For this exercise I calculated the electron affinity, surface energy and ionisation energy of 10 films that contain cobalt with PBE, running VASP, and collected the results in the table below.

| crystal | crystal structure | film | electron affinity (eV) | surface energy (J/m²) | ionisation energy (eV) |
|---|---|---|---|---|---|
| CoCu2O3(100) | Pmmn | 3.8 Å | 5.692 | 0.5 | 5.880 |
| CoF3(10-10) | R-3c | 4.4 Å | 8.160 | 0.2 | 8.298 |
| CoPtSeO(11-20) | R3m | 6.3 Å | 4.962 | 0.6 | 5.027 |
| ZrCoSb(110) | half-Heusler | 4.3 Å | 3.685 | 1.6 | 3.843 |
| MgCoO2(100) | Pmn2_1 | 4.9 Å | 3.645 | 0.9 | 3.991 |
| CoSe2(001) | Pa-3 | 5.8 Å | 4.558 | 0.4 | 4.893 |
| LiCoF4(010) | P2_1/c | 9.6 Å | 7.813 | 0.3 | 7.953 |
| CoP2(100) | P2_1/c | 10.1 Å | 5.098 | 1.2 | 5.168 |
| CoSbO4(100) | I-4m2 | 3.9 Å | 6.020 | 0.7 | 6.148 |
| Zr2Co2SbP(11-20) | R3m | 4.2 Å | 3.431 | 1.6 | 3.554 |

I see a tendency for ionisation energy and electron affinity to go up together, with some exceptions. Not every pair fits. The electron affinity of MgCoO2(100) is smaller than that of ZrCoSb(110) (3.645 eV against 3.685 eV), although the ionisation energy of MgCoO2(100) is higher (3.991 eV against 3.843 eV).